**Point defects in crystals that contain arsenic and their substitution energy and change in volume per atom**

Each of the 9 point defects in crystals that contain arsenic below appears with its substitution energy and change in volume per atom, computed with PBEsol in the unnamed plane-wave code.

| crystal | crystal structure | defect | substitution energy (eV) | change in volume (%) |
|---|---|---|---|---|
| AlGaIn2As2P2 | Cm | Pb-doped, cell of 32 atoms | 1.4 | 1.4 |
| Zn2CuAs2O8 | P-1 | Sn-doped, cell of 26 atoms | 1.3 | 1.2 |
| Ga3AlAs4 | P-4m2 | Hg-doped, +1% biaxial strain in the (001) plane, cell of 32 atoms | 1.4 | 1.2 |
| Zn2GeSnAs4 | I-4 | Pb-doped, cell of 40 atoms | 0.7 | 0.8 |
| AlGa10InAs2P10 | P1 | Si-doped, cell of 24 atoms | 1.2 | 0.6 |
| Al4Ga2Sb5As | P3m1 | Mg-doped, cell of 48 atoms | 0.3 | 0.4 |
| Al2In5Sb3As4 | R3m | Ga-doped, cell of 42 atoms | 0.2 | 0.1 |
| Ga2CuAsSe2 | I-4m2 | Ge-doped, cell of 54 atoms | 0.8 | −0.1 |
| Ga3InAs4 | R3m | P-doped, cell of 48 atoms | −0.1 | −0.5 |

Where the change in volume per atom is larger, the substitution energy is in most cases higher too. Compared with Ge-doped Ga2CuAsSe2, Mg-doped Al4Ga2Sb5As has the larger change in volume per atom (0.4 % against −0.1 %), but its substitution energy, 0.3 eV, is lower than the 0.8 eV of Ge-doped Ga2CuAsSe2. The defects are neutral, and their energies are for atoms exchanged with the pure elements.